# Change in volume per atom and distance to the site's neighbours across point defects in crystals that contain hafnium

Below are change in volume per atom and distance to the site's neighbours of 14 point defects in crystals that contain hafnium. All values come from r2SCAN calculations in the unnamed plane-wave code.

| crystal | crystal structure | defect | change in volume (%) | mean distance to neighbours (Å) |
|---|---|---|---|---|
| HfGeSe | P4/nmm | Cl-doped, cell of 48 atoms | 0.0 | 2.88 |
| ZrHfTi2Si8 | Cm | Nb-doped, cell of 24 atoms | 0.6 | 2.70 |
| HfGaNi | P-62m | Li-doped, cell of 27 atoms | 0.0 | 2.59 |
| HfP | P6_3/mmc | S-doped, cell of 32 atoms | −0.3 | 2.58 |
| Hf3TaNb2N6 | P3m1 | 5.56% S | 2.5 | 2.40 |
| Hf2CN | C2/m | 25% O | 0.2 | 2.34 |
| ZrHf2C2 | R-3m | N-doped, cell of 35 atoms | −0.6 | 2.30 |
| ZrHfO4 | P-4m2 | 25% Y | 2.3 | 2.29 |
| Hf3N4 | I-43d | Ti-doped, cell of 28 atoms | −0.9 | 2.29 |
| ZrHfN2 | Pm | B-doped, cell of 24 atoms | 1.6 | 2.29 |
| HfO2 | Pca2_1 | 6.25% Y | 1.3 | 2.28 |
| Hf4TiC5 | R-3m | Mn-doped, cell of 30 atoms | −1.6 | 2.24 |
| Ba2ZrHfO6 | P4/mmm | Sc-doped, cell of 40 atoms | 0.2 | 2.12 |
| HfTi3O8 | Immm | Sn-doped, cell of 36 atoms | 1.3 | 2.05 |

- The distance to the site's neighbours and the change in volume per atom show no clear relation in this table.
- N-doped ZrHf2C2 and B-doped ZrHfN2 match closely in distance to the site's neighbours, at 2.30 Å and 2.29 Å, while their change in volume per atom values, −0.6 % and 1.6 %, are clearly apart.
- The distance to the site's neighbours is largest for Cl-doped HfGeSe, at 2.88 Å, and smallest for Sn-doped HfTi3O8, at 2.05 Å.